Table of density of states near the Fermi level, formation energy, maximum atomic spin moment and degree of spin polarisation near the Fermi level for crystals that contain barium

The following table holds calculated density of states near the Fermi level, formation energy, maximum atomic spin moment and degree of spin polarisation near the Fermi level for 6 crystals that contain barium. The calculations used PBEsol and were run in VASP.

```
crystal    structure  DOS within 0.2 eV of the Fermi level (states/eV per atom)  formation energy (eV/atom)  max. spin moment of an atom (μB)  degree of spin polarisation (%)
Ba2VSiO6      P4/mmm                                                       0.25                       -2.77                             0.967                            100.0
BaHfCoO4        I4mm                                                       0.38                       -2.43                             1.260                             70.0
Ba2HfRuO6      Fm-3m                                                       0.28                       -2.73                             1.359                             92.4
Ba2TaVO6      P4/mmm                                                       0.28                       -2.94                             1.529                             55.4
BaNbMnBi2      I-4m2                                                       0.55                       -0.10                             3.187                             40.4
Ba2MnMoO6     P4/mmm                                                       0.26                       -2.45                             3.289                              9.5
```

A higher formation energy is, for the most part, accompanied by a higher density of states near the Fermi level. Ba2MnMoO6 and Ba2TaVO6 go against this tendency: Ba2MnMoO6 has the higher formation energy of the two (-2.45 eV/atom against -2.94 eV/atom), yet its density of states near the Fermi level, 0.26 states/eV per atom, is lower than that of Ba2TaVO6, 0.28 states/eV per atom. The highest formation energy in the table belongs to BaNbMnBi2, the lowest formation energy to Ba2TaVO6.